### Crystals that contain oxygen: calculated net spin moment per atom, formation energy and band gap on the k-point mesh

For 11 crystals that contain oxygen, we calculated the net spin moment per atom, formation energy and band gap on the k-point mesh with PBE+U, using VASP, and the results are collected in the table below. Zero stands for any gap under 0.1 eV.

```
crystal,net moment per atom (μB),formation energy (eV/atom),gap on the k-point mesh (eV)
Sc2V3InO9 (P6_3cm),0.000,-2.810,1.24
RbBaMnO3 (Cmce),0.667,-2.211,0.24
Nb2MnFe2O8 (C2/c),0.000,-2.452,2.29
Li3Fe4SnO8 (P-1),0.062,-1.858,1.55
La3HfNi5O14 (P321),0.130,-2.232,1.43
Ba3SrCo2O6 (Cc),0.000,-2.430,2.29
Li2Mn3GaO8 (P2/c),0.714,-2.123,0.65
Rb2NaVO4 (P2_1/m),0.000,-2.308,4.03
NaCa3V4O12 (R-3),0.150,-2.774,1.18
Co11CuO16 (P2/m),0.070,-1.340,0.00
Na2Ti8CrO19 (C2/m),0.067,-3.200,0.00
```

- The 3 crystals that contain manganese have a mean net spin moment per atom of 0.460 μB, while the others average 0.060 μB.
- In general, the net spin moment per atom is smaller where the band gap on the k-point mesh is larger, although the trend is not strict.
- Compare NaCa3V4O12 with Na2Ti8CrO19. The band gap on the k-point mesh is larger for NaCa3V4O12 (1.18 eV against 0.00 eV), but the net spin moment per atom of NaCa3V4O12 is larger (0.150 μB against 0.067 μB).